Each row is one of 6 crystals of three elements, with its density and net spin moment per atom as calculated with SOGGA in VASP 6.6.1.

```
crystal,structure,density (g/cm³),net moment per atom (μB)
MnCo2Sn,Heusler,9.50,1.254
CdCoO2,P4/nmm,7.54,0.762
TiCo2Sn,Heusler,8.79,0.497
NbCo6Mo,P4/mmm,9.91,0.420
Ti2Co3Ir3,R-3m,13.93,0.214
BaMo2O6,P-31m,5.25,0.212
```

As for density and net spin moment per atom, I can't see a clear link between them in these numbers. If we look down the net spin moment per atom column, MnCo2Sn has the largest net spin moment per atom, 1.254 μB, while BaMo2O6 has the smallest net spin moment per atom, 0.212 μB.